## Table of lattice parameter c and Fermi velocity for crystals of space group R3m that contain antimony

The table below lists the lattice parameter c and Fermi velocity of 9 crystals of space group R3m that contain antimony, all calculated with PBE in VASP.

| crystal | c (Å) | mean Fermi velocity (×10⁵ m/s) |
|---|---|---|
| BSbN2 | 17.891 | 4.78 |
| SnPbBiSb | 19.947 | 6.48 |
| GaInSbP | 21.428 | 3.63 |
| LuYBiSb | 21.533 | 6.97 |
| MgIrSb2 | 21.620 | 5.15 |
| HgSiSb2 | 21.981 | 4.37 |
| TaZnSb2 | 22.092 | 2.11 |
| HgGeBiSb | 23.123 | 4.30 |
| BaHfBiSb | 23.885 | 5.72 |

Sorting by Fermi velocity tells little about lattice parameter c. The two look unrelated in this set. LuYBiSb has the highest Fermi velocity in the table at 6.97 ×10⁵ m/s, and TaZnSb2 the lowest at 2.11 ×10⁵ m/s.